The table lists the surface energy, band gap, density of states near the Fermi level and mean nearest-neighbour distance of 9 films with (11-20) faces, as calculated with PBEsol in GPAW 26.7.0.

| crystal | crystal structure | film | surface energy (J/m²) | band gap (eV) | DOS within 0.2 eV of the Fermi level (states/eV per atom) | mean nearest-neighbour distance (Å) |
|---|---|---|---|---|---|---|
| Ti(11-20) | P6/mmm | 11.3 Å | 2.25 | 0.00 | 1.42 | 2.6349 |
| CoCuSi4(11-20) | R-3m | 3.9 Å | 1.42 | 0.00 | 0.39 | 2.3139 |
| Nb2Al(11-20) | P6_3/mmc | 9.3 Å | 2.20 | 0.00 | 1.01 | 2.6881 |
| NbMoB4(11-20) | P6/mmm | 9.2 Å | 2.72 | 0.00 | 0.45 | 1.9593 |
| LaHg2(11-20) | P6/mmm | 7.5 Å | 1.00 | 0.00 | 0.90 | 3.0577 |
| AlB2(11-20) | P6/mmm | 4.5 Å | 2.46 | 0.00 | 0.32 | 1.9054 |
| Co2NiSiGe(11-20) | P3m1 | 5.7 Å | 2.00 | 0.00 | 1.01 | 2.3040 |
| Si3C(11-20) | P3m1 | 11.8 Å | 0.58 | 0.00 | 0.19 | 2.0007 |
| S(11-20) | Pm-3m | 16.0 Å | 0.37 | 0.00 | 0.47 | 2.4500 |

Crystals with a larger mean nearest-neighbour distance mostly have a higher density of states near the Fermi level as well. An exception is seen for LaHg2(11-20) and Ti(11-20): LaHg2(11-20) has the larger mean nearest-neighbour distance of the two (3.0577 Å against 2.6349 Å), yet its density of states near the Fermi level is lower (0.90 states/eV per atom against 1.42 states/eV per atom).